Below are 10 crystals of space group P-6m2. Their densities come from calculations with PBE+D3(BJ) in VASP. Unlike the other columns, the mean atomic mass is not calculated. It is taken from the formula.

```
crystal      density (g/cm³)  mean atomic mass (u)
TaNbW2Se4S4             7.80                 90.47
WMoP2F2                 7.20                 63.29
HfSeS                   7.07                 96.51
ReMoS4                  6.68                 68.40
TaNbS4                  5.91                 67.02
TaMo3S8                 5.69                 60.44
AlB2Sb3                 5.23                 68.98
ScB2As3                 4.95                 48.56
GeC3                    3.44                 27.17
B4SbN3                  3.37                 25.88
```

The mean atomic mass and the density tend to rise together. A crystal with a higher mean atomic mass usually has a higher density too. AlB2Sb3 does not fit the trend when compared with WMoP2F2. It has the higher mean atomic mass of the two (68.98 u and 63.29 u). However, its density is lower (5.23 g/cm³ and 7.20 g/cm³). AlB2Sb3 has heavier atoms than WMoP2F2, but it is less dense. The reason is that its atoms take up more room. The volume per atom is 21.9 Å³ for AlB2Sb3 and 14.6 Å³ for WMoP2F2.